### Formation energy, volume per atom and density for a set of crystals that contain tellurium

This section collects formation energy, volume per atom and density for 8 crystals that contain tellurium. The values are results of WC calculations carried out with SIESTA 5.4.2. The mean atomic mass requires no calculation of the crystal. It is obtained from the formula alone.

| crystal | structure | mean atomic mass (u) | formation energy (eV/atom) | volume per atom (Å³) | density (g/cm³) |
|---|---|---|---|---|---|
| Cu3Te2 | P4mm | 89.17 | 0.0593 | 18.9 | 7.822 |
| Mn2Cd2Te3Se | P3m1 | 99.56 | −0.1696 | 24.5 | 6.754 |
| Hg7Te5SeS | Cm | 153.80 | −0.1820 | 31.5 | 8.118 |
| GaCd2CuTe4 | Cm | 108.56 | −0.2066 | 31.1 | 5.790 |
| AlGaIn2Te3Se | Immm | 98.51 | −0.3102 | 26.6 | 6.160 |
| GaIn3Te2Se2 | F222 | 103.42 | −0.3211 | 28.4 | 6.037 |
| Sn3Te2Se | I4/mmm | 115.05 | −0.3635 | 30.3 | 6.306 |
| RbLiCu2Te2 | P-3m1 | 79.12 | −0.5362 | 23.8 | 5.529 |

The largest volume per atom in the table belongs to Hg7Te5SeS, at 31.5 Å³, and the smallest to Cu3Te2, at 18.9 Å³. The mean atomic mass and the volume per atom tend to rise together: a higher mean atomic mass usually comes with a larger volume per atom. Not every pair follows the rule. For Cu3Te2 the mean atomic mass is 89.17 u and for RbLiCu2Te2 it is 79.12 u, yet the volume per atom of Cu3Te2 (18.9 Å³) is smaller than that of RbLiCu2Te2 (23.8 Å³). Averaged over the 5 crystals that contain selenium, the volume per atom is 28.3 Å³. For the remaining crystals the average is 24.6 Å³.